# Crystals that contain selenium and their calculated maximum zone-centre phonon frequency without LO shift and mean nearest-neighbour distance

Listed here are 11 crystals that contain selenium together with their maximum zone-centre phonon frequency without LO shift and mean nearest-neighbour distance, which were computed with PET-MAD-S 1.6 using UPET.

```
crystal    structure  max. phonon at Γ, no LO shift (cm⁻¹)  mean nearest-neighbour distance (Å)
HgPbTeSe        P3m1                                   143                                 2.85
HgPbSeS          R3m                                   193                                 2.88
Hg4Se3S           Cm                                   234                                 2.63
CuWPb2Se6       I4/m                                   251                                 2.61
Hg2PbSeS2       P3m1                                   265                                 2.64
TaVSe5          I4mm                                   284                                 2.37
ZnPtSe2         C2/m                                   285                                 2.41
WSe3          P4/nmm                                   335                                 2.34
BaPd2SeC        P4mm                                   370                                 2.48
K2ZnSiSe4        I-4                                   411                                 2.56
NaAlSeS          R3m                                   607                                 2.33
```

Of all the crystals in the table, HgPbSeS shows the largest mean nearest-neighbour distance (2.88 Å) and NaAlSeS the smallest (2.33 Å). There is a general tendency for the maximum zone-centre phonon frequency without LO shift to be lower in crystals whose mean nearest-neighbour distance is larger. The tendency does not hold for every pair. K2ZnSiSe4 has the larger mean nearest-neighbour distance (2.56 Å against 2.37 Å for TaVSe5), yet its maximum zone-centre phonon frequency without LO shift of 411 cm⁻¹ is higher than that of TaVSe5, at 284 cm⁻¹. Although the mean nearest-neighbour distance of WSe3 (2.34 Å) is almost equal to that of NaAlSeS (2.33 Å), their maximum zone-centre phonon frequencies without LO shift differ markedly, at 335 cm⁻¹ and 607 cm⁻¹.